### Table of minimum direct gap and electron affinity: films that contain arsenic

The table below lists the minimum direct gap and electron affinity of 16 films that contain arsenic, all calculated with LDA in CP2K. Before these calculations, the crystal structures had been relaxed with r2SCAN.

| crystal | crystal structure | film | minimum direct gap (eV) | electron affinity (eV) |
|---|---|---|---|---|
| In5As4P(100) | I-4m2 | 4.3 Å | 1.43 | 3.812 |
| GaInAsN(11-20) | R3m | 3.6 Å | 1.60 | 4.011 |
| Al2In3As5(11-20) | R3m | 6.3 Å | 0.63 | 4.746 |
| In3SbAs2(100) | I-4m2 | 4.4 Å | 1.02 | 3.945 |
| Al5SbAs3P(010) | Cm | 8.1 Å | 1.19 | 4.231 |
| GaAlAs2(100) | Pmn2_1 | 8.1 Å | 1.16 | 4.141 |
| Al4SbAs3(010) | Cm | 10.3 Å | 1.00 | 4.517 |
| Al2AsN(010) | Cm | 5.4 Å | 1.12 | 3.757 |
| In5Sb2As3(100) | I-4m2 | 8.9 Å | 0.55 | 4.180 |
| In3SbAsP(100) | Imm2 | 8.7 Å | 0.54 | 4.281 |
| AlInAs2(100) | Pmn2_1 | 8.3 Å | 1.32 | 4.023 |
| ZnAsS(010) | Pnma | 3.7 Å | 0.93 | 4.221 |
| Ga5Sb2As2P(11-20) | R3m | 4.1 Å | 1.54 | 3.944 |
| Al4As3P(010) | Cm | 7.9 Å | 1.81 | 3.865 |
| Al3Ga2As5(11-20) | R3m | 6.0 Å | 0.46 | 4.968 |
| AlGa2As3(11-20) | P3m1 | 6.0 Å | 0.58 | 4.919 |

If you sort by electron affinity, Al3Ga2As5(11-20) comes out on top with 4.968 eV, while Al2AsN(010) sits at the bottom with 3.757 eV. On the whole, minimum direct gap and electron affinity move in opposite directions here: a larger minimum direct gap usually comes with a smaller electron affinity. An example that goes the other way: the minimum direct gap of GaInAsN(11-20) (1.60 eV) is larger than that of Al2AsN(010) (1.12 eV), and still GaInAsN(11-20) has a larger electron affinity, 4.011 eV compared with 3.757 eV. Al4SbAs3(010) likewise does not follow the tendency when set against In5Sb2As3(100). With 1.00 eV, its minimum direct gap is larger than the 0.55 eV of In5Sb2As3(100), while its electron affinity is larger, at 4.517 eV compared with 4.180 eV.